**Mean nearest-neighbour distance and maximum zone-centre phonon frequency without LO shift in a set of crystals of space group R-3m that contain selenium**

For this report, the mean nearest-neighbour distance and maximum zone-centre phonon frequency without LO shift of 11 crystals of space group R-3m that contain selenium were calculated with PBEsol using VASP 6.6.1, and the results are collected in the following table.

```
crystal,mean nearest-neighbour distance (Å),"max. phonon at Γ, no LO shift (cm⁻¹)"
Cs2CdSe2O6,2.0450,778.72
Na2Li2SeO,2.4004,429.72
Ni3Pb2Se2,2.4383,313.55
Li3AgSe2,2.5186,443.92
BeSnSe2,2.6160,296.03
NaCrSe2,2.6367,263.35
CuSbSe2,2.6821,168.09
ZnSnSe2,2.7487,155.70
In2TeSe,2.9622,122.99
Sn2TeSe,3.0246,127.39
CsBiSe2,3.1059,152.17
```

The mean nearest-neighbour distance ranges from 2.0450 Å for Cs2CdSe2O6, which has the smallest mean nearest-neighbour distance, up to 3.1059 Å for CsBiSe2, which has the largest mean nearest-neighbour distance. There is a tendency in the table for a higher maximum zone-centre phonon frequency without LO shift to go together with a smaller mean nearest-neighbour distance, even if not every crystal fits it. CsBiSe2 does not follow this trend, however: its maximum zone-centre phonon frequency without LO shift is higher than that of In2TeSe (152.17 cm⁻¹ against 122.99 cm⁻¹), yet its mean nearest-neighbour distance, 3.1059 Å, is larger than the 2.9622 Å of In2TeSe.